The table holds calculated density and volume per atom. It covers 11 crystals of space group P-6m2. The calculations used rev-vdW-DF2 in VASP. Mean atomic mass comes from the chemical formula alone, not from the calculations.

| crystal | density (g/cm³) | mean atomic mass (u) | volume per atom (Å³) |
|---|---|---|---|
| GeC11 | 2.736 | 17 | 10.354 |
| Ga3B3P2N4 | 3.254 | 30 | 15.291 |
| WMoP2I2 | 7.979 | 99 | 20.657 |
| PbC11 | 4.045 | 28 | 11.608 |
| CdPbS2 | 5.063 | 96 | 31.463 |
| CuPd2Sn | 9.047 | 99 | 18.130 |
| SnC11 | 3.082 | 21 | 11.262 |
| WMoTe2S2 | 7.781 | 100 | 21.310 |
| CdSiO2 | 5.531 | 43 | 12.947 |
| GaInS2 | 4.299 | 62 | 24.014 |
| Re3MoTe8 | 9.007 | 140 | 25.739 |

Of all entries, CdPbS2 has the largest volume per atom: 31.463 Å³. At the other end is GeC11, with 10.354 Å³. There is a positive tendency. Where the mean atomic mass is higher, the volume per atom is mostly larger too. An exception: WMoTe2S2 has a higher mean atomic mass than CdPbS2 (100 u against 96 u). Its volume per atom is smaller all the same (21.310 Å³ against 31.463 Å³). The volume per atom increases step by step in GeC11 10.354 Å³, SnC11 11.262 Å³, PbC11 11.608 Å³. Only one element changes, down the group.